## Results for point defects in crystals that contain aluminium: maximum atomic spin moment and gap between filled and empty levels

This table lists the maximum atomic spin moment and gap between filled and empty levels of 8 point defects in crystals that contain aluminium, calculated with PBE+D3(BJ) in Quantum ESPRESSO. The structures used here come from an earlier relaxation with PBEsol.

| crystal | crystal structure | defect | max. spin moment of an atom (μB) | gap between filled and empty levels (eV) |
|---|---|---|---|---|
| Al5GaN6 | P31m | N interstitial, cell of 37 atoms | 0.293 | 0.32 |
| Al3Ga2InP6 | Cm | Ga vacancy (site 2 of 2), cell of 23 atoms | 0.157 | 0.00 |
| LiAlO2 | R-3m | H interstitial, cell of 29 atoms | 0.446 | 1.72 |
| AlGa2InO6 | R3 | In vacancy, cell of 39 atoms | 0.418 | 0.04 |
| Al2SeS | – | Al-on-Se antisite, sheet, cell of 36 atoms | 0.072 | 0.00 |
| AlGaP2Se8 | C2 | 12.5% Cl | 0.137 | 0.16 |
| Al2O3 | C2/m | N-doped, cell of 30 atoms | 0.552 | 1.65 |
| AlGaIn2O6 | P-6m2 | 25% Mg | 0.291 | 0.00 |

- There is a general tendency here: the gap between filled and empty levels is mostly larger where the maximum atomic spin moment is larger.
- AlGaIn2O6 with 25% Mg doesn't follow this tendency: its maximum atomic spin moment is larger than that of AlGaP2Se8 with 12.5% Cl (0.291 μB against 0.137 μB), yet its gap between filled and empty levels is smaller (0.00 eV against 0.16 eV).
- On average, the gap between filled and empty levels is 0.10 eV for the 5 crystals that contain gallium and 1.12 eV for the rest.